Here are effective hole mass, band gap, effective electron mass and mean nearest-neighbour distance for 9 crystals that contain nitrogen. The calculations used rev-vdW-DF2 and were carried out in VASP.

```
crystal    structure  hole mass (mₑ)  band gap (eV)  electron mass (mₑ)  mean nearest-neighbour distance (Å)
AlGaBN3         Cmcm             0.9          2.351               0.381                                1.659
Al4B4PN7        Pmm2             1.1          1.498               0.631                                1.609
HgSbI2N         Amm2             1.0          1.202               0.826                                2.398
AlB3SbN3        Imm2             0.5          0.700               0.566                                1.595
Al2B4P3N3       Amm2             0.6          0.622               0.636                                1.666
InBN2           Pmmn             0.3          0.560               0.235                                1.621
GaB3P2N2          Cm             0.4          0.489               0.449                                1.756
GaB3AsN3          Cm             0.4          0.315               0.795                                1.571
ScBN2           Pmma             0.6          0.307               0.317                                1.616
```

Crystals with a larger effective hole mass mostly have a larger band gap as well. Compare ScBN2 with InBN2. The effective hole mass of ScBN2, 0.6 mₑ, is larger than the 0.3 mₑ of InBN2. The band gap of ScBN2, 0.307 eV, is smaller than the 0.560 eV of InBN2. This goes against the tendency. The mean band gap is 1.293 eV for the 4 crystals that contain aluminium. For the remaining crystals it is 0.575 eV.